Table of surface energy and mean nearest-neighbour distance for films that contain phosphorus

Below, 6 films that contain phosphorus are listed together with their surface energy and mean nearest-neighbour distance. All values were obtained from calculations with PET-OMat-S in UPET.

| crystal | crystal structure | film | surface energy (J/m²) | mean nearest-neighbour distance (Å) |
|---|---|---|---|---|
| LiCoPO4(100) | I-4 | 9.5 Å | 0.62 | 1.6577 |
| Ni2AsP(010) | C2/m | 8.7 Å | 0.96 | 2.2495 |
| AlGaInP3(010) | Imm2 | 7.9 Å | 0.72 | 2.3970 |
| BaFe2P2(101) | I4/mmm | 14.5 Å | 1.21 | 2.4076 |
| LaIrP(110) | I4_1md | 4.4 Å | 1.02 | 2.4562 |
| RbTiPBr2(11-20) | P-6m2 | 4.2 Å | 0.11 | 2.5699 |

With 2.5699 Å, the mean nearest-neighbour distance of RbTiPBr2(11-20) is the largest in the table. That of LiCoPO4(100), 1.6577 Å, is the smallest. The mean nearest-neighbour distance and the surface energy vary largely independently of each other in the table.